Crystals of space group R3 that contain oxygen: band gaps

For 8 crystals of space group R3 that contain oxygen, the band gaps were calculated in Quantum ESPRESSO at the PBEsol level and are listed in the table. Only the mean atomic mass is not a calculated value. It is derived from the formula.

| crystal | band gap (eV) | mean atomic mass (u) |
|---|---|---|
| Y3SbO6 | 3.01 | 48.4 |
| VAl2BiO6 | 0.00 | 41.0 |
| ScAl3Ga4O12 | 4.02 | 29.8 |
| InCuSi2O6 | 0.34 | 33.1 |
| TiRuBi2O6 | 0.28 | 66.3 |
| TiAl2GaO6 | 0.00 | 26.8 |
| Ti2MnPdO6 | 0.00 | 35.3 |
| TiV2RuO6 | 0.00 | 34.7 |

We see no clear link between the mean atomic mass and the band gap among these crystals. Among the 4 crystals that contain titanium, the band gap averages 0.07 eV. The other crystals average 1.84 eV.